VASP 6.6.1 was used to compute the net spin moment per atom and band gap of 10 sheets that contain nickel with HSE06. The table collects the results. These calculations start from structures that were already relaxed with PBEsol.

| crystal | net moment per atom (μB) | band gap (eV) |
|---|---|---|
| CrNiBr6 | 0.250 | 0.00 |
| VNi3Te8 | 0.141 | 0.00 |
| NiI2 | 0.667 | 2.29 |
| NiIBr | 0.667 | 2.35 |
| NiBrCl | 0.667 | 3.39 |
| CdNi2Br6 | 0.444 | 3.52 |
| MnNi2Cl6 | 1.000 | 3.69 |
| NiCl2 | 0.667 | 4.13 |
| CdNi2Cl6 | 0.444 | 4.31 |
| NiCl2O8 | 0.182 | 5.51 |

Knowing the band gap of a crystal in this table tells you little about its net spin moment per atom. MnNi2Cl6 has the largest net spin moment per atom in the table, at 1.000 μB. VNi3Te8 has the smallest, at 0.141 μB.